Calculations with r2SCAN+rVV10 in VASP gave the band gaps shown here. The set covers 11 crystals of space group P3m1. The crystal structures were relaxed beforehand with PBE+D3(BJ). Mean atomic mass comes from the formula, not from the calculations.

```
crystal      mean atomic mass (u)  band gap (eV)
Mg4I7Br                        89          4.044
HfPbN2                        103          1.300
ZrSn2Se5S                      84          0.672
In8Te2Se3S3                    94          0.558
WMo3Se2S6                      68          0.524
TiSnSeS3                       57          0.172
Hf2TeSeS2                     105          0.000
NbTeSe                        100          0.000
ReMoSe2S2                      84          0.000
Bi6TeSe5                      148          0.000
Ge4TeSe3S4                     65          0.000
```

Split the table by whether the crystals contain sulfur. The 7 that do have a mean band gap of 0.275 eV. The others have 1.336 eV. Plotted against the band gap, the mean atomic mass shows no clear pattern.